## Films that contain iridium: density of states near the Fermi level, surface energy and work function

Calculated values of the density of states near the Fermi level, surface energy and work function are reported here for 11 films that contain iridium. All calculations used PBE as implemented in CP2K.

```
crystal,crystal structure,film,DOS within 0.2 eV of the Fermi level (states/eV per atom),surface energy (J/m²),work function (eV)
IrO2(100),rutile,9.1 Å,0.81,1.989,6.125
IrMoO5(010),Amm2,3.9 Å,0.25,0.483,5.860
PdIrGe(100),P4/nmm,9.7 Å,0.63,1.389,4.866
TaIrSi(010),Pnma,5.7 Å,0.66,2.865,4.850
NiIrSi2(010),Pmc2_1,6.0 Å,0.64,2.720,4.831
Al3NiCuIr(110),P4mm,6.3 Å,0.55,1.507,4.790
NiIrSiGe(100),Pmn2_1,5.3 Å,0.50,1.776,4.763
IrRu(11-20),WC type,5.5 Å,1.69,3.268,4.696
NiPd2IrGe2(010),P2_1/m,5.7 Å,0.61,1.486,4.663
HfIrSi2(100),Pmn2_1,8.1 Å,0.43,1.466,4.596
NbIrGe(001),Pnma,7.5 Å,0.63,2.228,4.535
```

In general, the density of states near the Fermi level is higher where the surface energy is higher, although the trend is not strict. The tendency does not hold for NiIrSiGe(100) compared with PdIrGe(100). Although the surface energy of NiIrSiGe(100) is higher, 1.776 J/m² as opposed to 1.389 J/m², its density of states near the Fermi level of 0.50 states/eV per atom is lower than the 0.63 states/eV per atom of PdIrGe(100). Among the crystals listed, IrRu(11-20) has the highest surface energy (3.268 J/m²) and IrMoO5(010) the lowest (0.483 J/m²).